## Calculated volumes per atom of crystals of space group I-4m2 that contain tellurium

Below are 11 crystals of space group I-4m2 that contain tellurium with their volumes per atom, as calculated in CP2K 2026.2 with PBE. The mean atomic mass is simply derived from the formula, so it does not depend on the calculations.

| crystal | volume per atom (Å³) | mean atomic mass (u) |
|---|---|---|
| Zn3Te2S | 26.44 | 80.57 |
| PbBi2Te2S2 | 31.95 | 134.93 |
| RbCd2AsTe | 38.98 | 102.56 |
| Cd3Te2S | 32.80 | 104.08 |
| SnBi2Te4 | 36.69 | 149.58 |
| Sc2GeTe2S2 | 24.87 | 68.84 |
| MnCdTeSe | 31.05 | 93.48 |
| GeSb2Te4 | 33.02 | 118.08 |
| ScGeSbTe2Se2 | 28.81 | 93.21 |
| SnAs2Te2S2 | 26.18 | 83.98 |
| Cd2HgTe2Se | 34.58 | 126.60 |

On the whole, the volume per atom and the mean atomic mass go up together: a larger volume per atom tends to come with a higher mean atomic mass. RbCd2AsTe and PbBi2Te2S2 go the other way. Although the volume per atom of RbCd2AsTe (38.98 Å³) is larger than that of PbBi2Te2S2 (31.95 Å³), the mean atomic mass of RbCd2AsTe (102.56 u) is lower than that of PbBi2Te2S2 (134.93 u). The volume per atom ranges from 24.87 Å³ for Sc2GeTe2S2 up to 38.98 Å³ for RbCd2AsTe.